### Mean nearest-neighbour distance and density for a set of crystals of space group Pmm2

I calculated the mean nearest-neighbour distance and density of 14 crystals of space group Pmm2 with PET-OMat-S+D3(BJ) in UPET, and the results are in the table below.

\begin{tabular}{lrr}
\hline
crystal & mean nearest-neighbour distance (Å) & density (g/cm³) \\
\hline
Al3AsP2 & 2.38 & 2.86 \\
Zn2CdHgTe2Se2 & 2.58 & 6.23 \\
Ga3AlAs4 & 2.46 & 4.86 \\
ZrTi2Pb3O9 & 2.03 & 7.79 \\
Cd4Te2SeS & 2.65 & 5.53 \\
In3AsP2 & 2.57 & 5.02 \\
AlBN2 & 1.55 & 2.32 \\
W3MoTe2Se6 & 2.57 & 9.00 \\
GaIn3Sb2As2 & 2.63 & 5.56 \\
GaIn3Sb4 & 2.75 & 5.61 \\
Sc2GaInN4 & 2.20 & 6.11 \\
ZrHf3O8 & 2.06 & 9.41 \\
GaInAsP & 2.46 & 4.99 \\
Zn3CdS4 & 2.36 & 4.37 \\
\hline
\end{tabular}

Of all the crystals here, ZrHf3O8 has the highest density (9.41 g/cm³), while AlBN2 has the lowest (2.32 g/cm³). Comparing the density with the mean nearest-neighbour distance, there is no clear relation between them for this set of crystals.